### The density of states near the Fermi level and Fermi velocity of crystals of space group R-3m

Calculations with PBEsol+D3(BJ) in GPAW give the density of states near the Fermi level and Fermi velocity of the 7 crystals of space group R-3m listed in the table below. Before these calculations were made, the structures were relaxed with PBEsol, a different method. The mean atomic mass in the table is not a result of the calculations. It follows directly from the formula.

| crystal | mean atomic mass (u) | DOS within 0.2 eV of the Fermi level (states/eV per atom) | mean Fermi velocity (×10⁵ m/s) |
|---|---|---|---|
| Lu2BiSb | 170 | 0.157 | 7.53 |
| InAuSe2 | 117 | 0.505 | 6.43 |
| Lu2BiP | 147 | 0.328 | 5.57 |
| InCuSe2 | 84 | 0.502 | 4.94 |
| InAgSe2 | 95 | 0.373 | 4.73 |
| InAuO2 | 86 | 0.168 | 1.89 |
| MgCuO2 | 30 | 0.775 | 1.36 |

The mean atomic mass tends to follow the Fermi velocity. Crystals whose Fermi velocity is higher mostly show a higher mean atomic mass, though not in every case. The tendency does not hold for InAuSe2 and Lu2BiP. Here the crystal with the higher Fermi velocity, InAuSe2 (6.43 ×10⁵ m/s against 5.57 ×10⁵ m/s), has the lower mean atomic mass: 117 u against 147 u. Of all the crystals in the table, Lu2BiSb has the highest Fermi velocity, 7.53 ×10⁵ m/s, and MgCuO2 the lowest, 1.36 ×10⁵ m/s.